Values of minimum direct gaps for 9 crystals that contain chlorine are given below. They were computed with the unnamed code using r2SCAN. Before the property calculations, each structure was relaxed with PBE+D3(BJ). Mean atomic masses are obtained from the formulas and are independent of the calculations.

| crystal | mean atomic mass (u) | minimum direct gap (eV) |
|---|---|---|
| TaSbCl8 (P2/m) | 59 | 0.8 |
| Zr2Cd2P3Cl3 (C2/m) | 61 | 1.0 |
| InCuCl4 (P2/m) | 53 | 0.8 |
| Ir2Br3Cl3 (Pm) | 91 | 1.5 |
| AlCuCl4 (P2/m) | 39 | 2.3 |
| GaCuCl4 (P2/m) | 46 | 0.9 |
| ScCuCl4 (P2/m) | 42 | 0.6 |
| Ti2Br3Cl3 (Pm) | 55 | 0.3 |
| YCuCl4 (P2/m) | 49 | 1.5 |

Of all entries, AlCuCl4 has the largest minimum direct gap, at 2.3 eV, and Ti2Br3Cl3 the smallest, at 0.3 eV. There is no evident relation between minimum direct gap and mean atomic mass among these crystals. Series with one element changing down a group: AlCuCl4 2.3 eV, GaCuCl4 0.9 eV, InCuCl4 0.8 eV. Minimum direct gap falls monotonically.